The table lists the formation energy and volume per atom of 11 crystals that contain indium, calculated with PBEsol in VASP 6.6.1.

| crystal | structure | formation energy (eV/atom) | volume per atom (Å³) |
|---|---|---|---|
| AlIn3Sb4 | Pmmm | 0.08 | 26.0 |
| Ga2In2SbP3 | Cmm2 | −0.18 | 24.7 |
| ZnIn2S4 | I-4 | −0.64 | 23.4 |
| In5AuS8 | F-43m | −0.52 | 22.5 |
| LuGaIn2 | P4/mmm | −0.41 | 21.4 |
| In2SbN | P4/mmm | 0.77 | 21.2 |
| In3AgSe2N2 | P-4m2 | −0.11 | 20.6 |
| AlIn3Pt2 | Cmmm | −0.55 | 20.5 |
| InW6Sn | Pm-3 | 0.35 | 16.5 |
| Li2InIr | F-43m | −0.26 | 15.1 |
| YSc2In2N5 | Immm | −1.10 | 12.4 |

No clear relation between the volume per atom and the formation energy was found in this table. The crystals LuGaIn2 and In2SbN had nearly the same volume per atom (21.4 Å³ and 21.2 Å³) but clearly different values of formation energy (−0.41 eV/atom and 0.77 eV/atom).